Calculated surface energy and mean nearest-neighbour distance of films that contain indium

Using UPET 0.3.1 at the PET-OMAD-S+D3(BJ) level, we obtain the surface energy and mean nearest-neighbour distance for 12 films that contain indium. The table below summarizes them.

| crystal | crystal structure | film | surface energy (J/m²) | mean nearest-neighbour distance (Å) |
|---|---|---|---|---|
| GaInSbAs(11-20) | P3m1 | 6.4 Å | 0.7 | 2.524 |
| In3SbAsP(100) | Imm2 | 8.9 Å | 0.7 | 2.603 |
| SrIn2P2(11-20) | P6_3/mmc | 4.1 Å | 1.0 | 2.579 |
| InAs(110) | zinc blende | 17.2 Å | 0.8 | 2.604 |
| GaInN2(11-20) | P3m1 | 6.8 Å | 1.7 | 1.938 |
| In5SbAs4(11-20) | R3m | 8.7 Å | 0.7 | 2.632 |
| ScAlIn2N4(010) | Cm | 6.8 Å | 1.9 | 1.951 |
| Sc5InN6(100) | C2/m | 6.8 Å | 2.0 | 2.201 |
| Sc2AlInN4(11-20) | P3m1 | 6.9 Å | 1.9 | 1.968 |
| Ga3InN4(010) | Cm | 8.2 Å | 2.0 | 1.922 |
| Al2InSb3(11-20) | P3m1 | 4.4 Å | 0.7 | 2.650 |
| AlGaInN3(11-20) | P3m1 | 9.8 Å | 2.0 | 1.908 |

Al2InSb3(11-20) shows the largest mean nearest-neighbour distance in the table (2.650 Å), while AlGaInN3(11-20) shows the smallest (1.908 Å). The surface energy and the mean nearest-neighbour distance largely run against each other: where the surface energy is higher, the mean nearest-neighbour distance is usually smaller. One exception concerns Sc5InN6(100) and GaInN2(11-20): Sc5InN6(100) has the higher surface energy, 2.0 J/m² compared with 1.7 J/m², but its mean nearest-neighbour distance, 2.201 Å, is larger than the 1.938 Å of GaInN2(11-20).